Results: density and mean nearest-neighbour distance of crystals of space group P-4m2 that contain palladium

Listed below are 7 crystals of space group P-4m2 that contain palladium and their density and mean nearest-neighbour distance, each computed in the unnamed plane-wave code with PBEsol.

| crystal | density (g/cm³) | mean nearest-neighbour distance (Å) |
|---|---|---|
| Zr2PdSb3 | 8.3 | 2.89 |
| Sc2Al3Pd3 | 6.3 | 2.77 |
| Sc2PdPtSb2 | 8.4 | 2.72 |
| Ti2Al2Cu2PdPt | 8.5 | 2.63 |
| FeNi3Pd3Pt | 12.1 | 2.56 |
| Ti2PdPtGe2 | 8.8 | 2.55 |
| NiPd2RuGe2 | 10.2 | 2.43 |

Of the crystals listed, Zr2PdSb3 has the largest mean nearest-neighbour distance, 2.89 Å, and NiPd2RuGe2 has the smallest mean nearest-neighbour distance, 2.43 Å. The densities roughly run against the mean nearest-neighbour distances, with the lower densities found mostly among the crystals of larger mean nearest-neighbour distance. A counterexample is Zr2PdSb3, whose mean nearest-neighbour distance (2.89 Å) is larger than that of Sc2Al3Pd3 (2.77 Å) but whose density (8.3 g/cm³) is higher than the value for Sc2Al3Pd3 (6.3 g/cm³). For FeNi3Pd3Pt and Ti2PdPtGe2, the mean nearest-neighbour distances agree closely (2.56 Å and 2.55 Å), while the density is 12.1 g/cm³ for the first and 8.8 g/cm³ for the second.

It cannot be concluded from these calculations that all of the crystals can be prepared, and some of them exist only on paper.